# Results for crystals of space group P-4m2: birefringence and transverse speed of sound

The following table lists 11 crystals of space group P-4m2 together with their birefringence and transverse speed of sound, values that were obtained from PBEsol calculations carried out in Quantum ESPRESSO.

```json
[
  {"crystal": "YAlN2", "birefringence, extraordinary less ordinary index": 0.08, "transverse speed of sound (km/s)": 2.964},
  {"crystal": "SiSnC2", "birefringence, extraordinary less ordinary index": 0.04, "transverse speed of sound (km/s)": 4.714},
  {"crystal": "ScAlN2", "birefringence, extraordinary less ordinary index": 0.04, "transverse speed of sound (km/s)": 4.163},
  {"crystal": "ZnBeS2", "birefringence, extraordinary less ordinary index": 0.03, "transverse speed of sound (km/s)": 3.662},
  {"crystal": "ScAlGa2N4", "birefringence, extraordinary less ordinary index": 0.01, "transverse speed of sound (km/s)": 3.869},
  {"crystal": "ScAl5N6", "birefringence, extraordinary less ordinary index": 0.01, "transverse speed of sound (km/s)": 5.068},
  {"crystal": "ScAl2Ga3N6", "birefringence, extraordinary less ordinary index": 0.00, "transverse speed of sound (km/s)": 4.076},
  {"crystal": "Be2SeS", "birefringence, extraordinary less ordinary index": 0.00, "transverse speed of sound (km/s)": 4.147},
  {"crystal": "GaAl3N4", "birefringence, extraordinary less ordinary index": 0.00, "transverse speed of sound (km/s)": 5.368},
  {"crystal": "GaAlN2", "birefringence, extraordinary less ordinary index": -0.01, "transverse speed of sound (km/s)": 4.848},
  {"crystal": "MgZnS2", "birefringence, extraordinary less ordinary index": -0.03, "transverse speed of sound (km/s)": 2.790}
]
```

The highest transverse speed of sound in the table is found for GaAl3N4, namely 5.368 km/s, and the lowest for MgZnS2, namely 2.790 km/s. In this table, the transverse speed of sound and the birefringence do not appear to be related in any clear way.